## Table of extinction coefficient at 589 nm and mean nearest-neighbour distance for crystals that contain aluminium

Using PBEsol in VASP 6.6.1, we calculate the extinction coefficient at 589 nm and mean nearest-neighbour distance for each of 15 crystals that contain aluminium. The table shows the values.

```
crystal         structure  extinction coefficient at 589 nm  mean nearest-neighbour distance (Å)
AlCuO2           P6_3/mmc                             0.000                                1.869
LaLuAl2O6           P-3m1                             0.000                                1.941
AlGa4In3N8             Pm                             0.328                                1.964
LaYAl2O6           P4/mmm                             0.000                                2.014
LaAlO3               R-3c                             0.000                                2.016
La2AlInO6             R-3                             0.000                                2.028
TaAlPb2O6          P4/mmm                             0.019                                2.083
Na2AlBS4              I-4                             0.000                                2.189
AlGaCu2Se4            I-4                             1.188                                2.397
AlGaAg2Se4            I-4                             0.510                                2.458
AlGaAu2Se4            I-4                             1.385                                2.461
Al7InP8             P-3m1                             2.771                                2.510
Mn4Al5Co           P4/mmm                             2.833                                2.530
Al2Ga3InSb3As3         P1                             1.281                                2.538
AlGa4In3Sb8            Pm                             1.345                                2.683
```

Sorting the rows by extinction coefficient at 589 nm shows that the mean nearest-neighbour distance mostly grows along with it, so a higher extinction coefficient at 589 nm tends to mean a larger mean nearest-neighbour distance. AlGa4In3N8 and Na2AlBS4 go against this tendency: AlGa4In3N8 has the higher extinction coefficient at 589 nm (0.328 against 0.000), yet its mean nearest-neighbour distance is smaller, 1.964 Å against 2.189 Å. For the remaining crystals the mean extinction coefficient at 589 nm is 1.293, while for the 6 that contain oxygen it is 0.003. Going down the group in the series AlGaCu2Se4 1.188, AlGaAg2Se4 0.510, AlGaAu2Se4 1.385, the extinction coefficient at 589 nm changes direction along the way.

The results say nothing about whether all of these crystals can be made. Some of them exist only on paper.